# Volume per atom, Debye temperature, density and maximum zone-centre phonon frequency without LO shift for a set of crystals that contain caesium

The following table gives calculated values of volume per atom, Debye temperature, density and maximum zone-centre phonon frequency without LO shift for 7 crystals that contain caesium. All values were obtained with PET-MAD-S 1.6 in UPET.

```
crystal,structure,volume per atom (Å³),elastic Debye temperature (K),density (g/cm³),"max. phonon at Γ, no LO shift (cm⁻¹)"
Cs2BiSbTe4,C2/m,40.758,144,5.64,128.7
Cs2TiAg2Se4,P4_2/mcm,30.604,171,5.10,320.7
CsNaGeCl6,F-43m,29.960,197,2.72,310.6
CsAlH4,Pnma,19.545,171,2.32,1803.7
Cs3RbBr4,Im-3m,39.385,146,4.24,90.8
CsKTeCl6,F-43m,30.910,160,3.06,287.2
Cs2TiAg2Te4,P4_2/mcm,35.840,140,5.35,277.6
```

A higher Debye temperature is, for the most part, accompanied by a smaller volume per atom. Cs2BiSbTe4 departs from this tendency. Its Debye temperature is higher than that of Cs2TiAg2Te4 (144 K against 140 K), yet its volume per atom is larger (40.758 Å³ against 35.840 Å³). The mean Debye temperature is 148 K among the 3 crystals that contain tellurium and 171 K among those that do not.